The formation energy, density and volume per atom in this table were calculated for 13 crystals of four elements with PBE. The calculations were run in GPAW 26.7.0.

| crystal | structure | formation energy (eV/atom) | density (g/cm³) | volume per atom (Å³) |
|---|---|---|---|---|
| Ti2PtWSi4 | Pm | -0.412 | 8.06 | 15.1 |
| TiCo2MoSi2 | Pmn2_1 | -0.678 | 6.87 | 12.8 |
| SrCeCuO4 | I4mm | -2.276 | 6.29 | 13.4 |
| CaMgZn2O4 | P-42m | -2.012 | 3.98 | 13.5 |
| AlNiIrRu | R3m | -0.126 | 11.58 | 13.6 |
| CdSnBiAs | R3m | -0.042 | 6.29 | 34.0 |
| ScAlGa2As4 | Pc | -0.466 | 4.22 | 25.2 |
| K2NaAu3Sb2 | R-3m | -0.401 | 6.39 | 30.4 |
| ZrSi5Ge3C3 | P3m1 | 0.251 | 4.02 | 16.7 |
| Ti2NbWO8 | Imm2 | -2.579 | 6.15 | 11.3 |
| ZrNbPb2O6 | P4mm | -2.211 | 7.97 | 14.5 |
| Al4NiCu2Pt | Pmmm | -0.503 | 7.54 | 13.4 |
| Ba2TaAlO6 | P4/mmm | -2.909 | 7.24 | 13.3 |

Where the formation energy is higher, the volume per atom is mostly larger as well. AlNiIrRu goes against this trend. Its formation energy is higher than that of ScAlGa2As4, -0.126 eV/atom against -0.466 eV/atom. Yet its volume per atom is smaller, 13.6 Å³ against 25.2 Å³. Among the 5 crystals that contain oxygen, the volume per atom averages 13.2 Å³, while the others average 20.1 Å³. CdSnBiAs shows the largest volume per atom in the table (34.0 Å³), while the smallest belongs to Ti2NbWO8 (11.3 Å³).